Density of states near the Fermi level and maximum atomic spin moment for a set of point defects in crystals that contain nickel

For 8 point defects in crystals that contain nickel, we calculated the density of states near the Fermi level and maximum atomic spin moment with PW91 as implemented in SIESTA 5.4.2. Before these calculations, the structures were relaxed with PBE, which is a different method.

```
crystal,crystal structure,defect,DOS within 0.4 eV of the Fermi level (states/eV per atom),max. spin moment of an atom (μB)
FeNi4Ru3,R-3m,25% Co,1.321,2.80
Fe3Ni2,P4/mmm,25% Pt,0.791,2.78
Fe2Ni5,Immm,10% Co,0.979,2.71
Ni4CuAgSn2,R-3m,"25% Co, +1.6% biaxial strain in the (0001) plane",0.734,0.98
Ni3Pt,Cu3Au type,"Ag-doped, cell of 32 atoms",1.476,0.70
ScNi2Si2,I4/mmm,25% Co,0.649,0.55
Ni3Si,Cu3Au type,8.33% Co,0.635,0.51
NiS,rock salt,"Bi-doped, cell of 28 atoms",0.685,0.00
```

FeNi4Ru3 with 25% Co shows the largest maximum atomic spin moment, 2.80 μB. At the other end, Bi-doped NiS has the smallest maximum atomic spin moment, 0.00 μB. The maximum atomic spin moment mostly increases with the density of states near the Fermi level, so a higher density of states near the Fermi level usually means a larger maximum atomic spin moment. A departure from this pattern appears for Ag-doped Ni3Pt and Fe3Ni2 with 25% Pt. The density of states near the Fermi level is higher for Ag-doped Ni3Pt (1.476 states/eV per atom) than for Fe3Ni2 with 25% Pt (0.791 states/eV per atom), yet the maximum atomic spin moment is smaller for Ag-doped Ni3Pt (0.70 μB) than for Fe3Ni2 with 25% Pt (2.78 μB). For the 3 crystals that contain iron, the mean maximum atomic spin moment is 2.76 μB. The remaining crystals average 0.55 μB.